### Calculated elastic constant C12, Debye temperature, volume per atom and elastic constant C11 for crystals of three elements

Using CP2K and optB88-vdW, I worked out the elastic constant C12, Debye temperature, volume per atom and elastic constant C11 of 18 crystals of three elements. The results are gathered in the table.

```json
[
  {"crystal": "Cs2PtI6 (Fm-3m)", "C12 (GPa)": 10.99, "elastic Debye temperature (K)": 110, "volume per atom (Å³)": 42.20, "C11 (GPa)": 20.0},
  {"crystal": "CsBiS2 (R-3m)", "C12 (GPa)": 19.03, "elastic Debye temperature (K)": 214, "volume per atom (Å³)": 31.28, "C11 (GPa)": 69.3},
  {"crystal": "GaAlAs2 (P-4m2)", "C12 (GPa)": 20.84, "elastic Debye temperature (K)": 352, "volume per atom (Å³)": 23.83, "C11 (GPa)": 125.0},
  {"crystal": "LaTlSe2 (R-3m)", "C12 (GPa)": 22.16, "elastic Debye temperature (K)": 188, "volume per atom (Å³)": 32.69, "C11 (GPa)": 69.9},
  {"crystal": "LiInSi (half-Heusler)", "C12 (GPa)": 24.50, "elastic Debye temperature (K)": 374, "volume per atom (Å³)": 20.87, "C11 (GPa)": 93.8},
  {"crystal": "Al3As2P (I-4m2)", "C12 (GPa)": 25.32, "elastic Debye temperature (K)": 435, "volume per atom (Å³)": 22.60, "C11 (GPa)": 140.1},
  {"crystal": "LaTlS2 (R-3m)", "C12 (GPa)": 26.99, "elastic Debye temperature (K)": 216, "volume per atom (Å³)": 29.55, "C11 (GPa)": 81.2},
  {"crystal": "BaSnO3 (cubic perovskite)", "C12 (GPa)": 60.27, "elastic Debye temperature (K)": 490, "volume per atom (Å³)": 14.88, "C11 (GPa)": 228.8},
  {"crystal": "CaSnO3 (cubic perovskite)", "C12 (GPa)": 70.08, "elastic Debye temperature (K)": 568, "volume per atom (Å³)": 13.49, "C11 (GPa)": 278.6},
  {"crystal": "SrSnO3 (cubic perovskite)", "C12 (GPa)": 70.10, "elastic Debye temperature (K)": 530, "volume per atom (Å³)": 13.99, "C11 (GPa)": 265.8},
  {"crystal": "MgSnO3 (cubic perovskite)", "C12 (GPa)": 75.61, "elastic Debye temperature (K)": 547, "volume per atom (Å³)": 13.12, "C11 (GPa)": 276.4},
  {"crystal": "ZrGeN2 (R-3m)", "C12 (GPa)": 80.07, "elastic Debye temperature (K)": 559, "volume per atom (Å³)": 13.35, "C11 (GPa)": 307.2},
  {"crystal": "Ti3AuC (Pm-3m)", "C12 (GPa)": 81.17, "elastic Debye temperature (K)": 487, "volume per atom (Å³)": 14.56, "C11 (GPa)": 362.6},
  {"crystal": "SnPbO3 (cubic perovskite)", "C12 (GPa)": 82.14, "elastic Debye temperature (K)": 415, "volume per atom (Å³)": 14.25, "C11 (GPa)": 241.0},
  {"crystal": "HfPbO3 (cubic perovskite)", "C12 (GPa)": 95.09, "elastic Debye temperature (K)": 416, "volume per atom (Å³)": 14.15, "C11 (GPa)": 324.6},
  {"crystal": "SrTiO3 (cubic perovskite)", "C12 (GPa)": 102.09, "elastic Debye temperature (K)": 682, "volume per atom (Å³)": 12.18, "C11 (GPa)": 329.3},
  {"crystal": "BaTiO3 (cubic perovskite)", "C12 (GPa)": 106.44, "elastic Debye temperature (K)": 606, "volume per atom (Å³)": 13.09, "C11 (GPa)": 295.3},
  {"crystal": "LuPd2Sn (Heusler)", "C12 (GPa)": 106.69, "elastic Debye temperature (K)": 214, "volume per atom (Å³)": 19.23, "C11 (GPa)": 138.0}
]
```

The elastic constants C12 range from 10.99 GPa for Cs2PtI6 up to 106.69 GPa for LuPd2Sn. I see a general tendency for the elastic constant C12 to be lower when the volume per atom is larger. It is a tendency, not a law. The rule does not hold for LuPd2Sn compared with MgSnO3. Its volume per atom is larger (19.23 Å³ versus 13.12 Å³), but its elastic constant C12 is higher (106.69 GPa versus 75.61 GPa). If I separate the 3 crystals that contain titanium from the others, their mean elastic constant C12 comes to 96.57 GPa, compared with 52.66 GPa. Down the group, the elastic constant C12 changes without a consistent direction: MgSnO3 75.61 GPa, CaSnO3 70.08 GPa, SrSnO3 70.10 GPa, BaSnO3 60.27 GPa.